### Crystals that contain tantalum compared by density of states near the Fermi level, mean nearest-neighbour distance and formation energy

Using GPAW with PBE, we obtained the density of states near the Fermi level, mean nearest-neighbour distance and formation energy of 10 crystals that contain tantalum, listed in the table below.

```
crystal      structure  DOS within 0.2 eV of the Fermi level (states/eV per atom)  mean nearest-neighbour distance (Å)  formation energy (eV/atom)
Ta6AlSb           Pm-3                                                        1.2                                 2.69                     -0.1038
TiTaSi          P3_212                                                        0.9                                 2.72                     -0.3965
TaMnP           P4/nmm                                                        0.5                                 2.43                     -0.7184
ScTaGe2Pb2          C2                                                        0.5                                 2.85                      0.0024
TaNi2           I4/mmm                                                        0.4                                 2.60                     -0.3444
TaCrSe4           Cmmm                                                        0.4                                 2.51                     -0.4974
Ta3B2           P4/mbm                                                        0.3                                 2.25                     -0.6737
HfTa2NbV2C4         Pm                                                        0.3                                 2.15                     -0.5733
TiTaSi3Ge           C2                                                        0.3                                 2.58                     -0.4445
TaNbSe8           P422                                                        0.3                                 2.60                     -0.5267
```

The table shows a tendency for the mean nearest-neighbour distance to rise along with the formation energy. Compare HfTa2NbV2C4 and TaMnP: the formation energy is -0.5733 eV/atom for HfTa2NbV2C4 and -0.7184 eV/atom for TaMnP, while the mean nearest-neighbour distance is 2.15 Å and 2.43 Å. Against the tendency, the mean nearest-neighbour distance of HfTa2NbV2C4 is smaller. ScTaGe2Pb2 reaches the highest formation energy in the table (0.0024 eV/atom), while TaMnP has the lowest (-0.7184 eV/atom). Calculations of this kind do not show whether all of these crystals can be made. Some exist only on paper.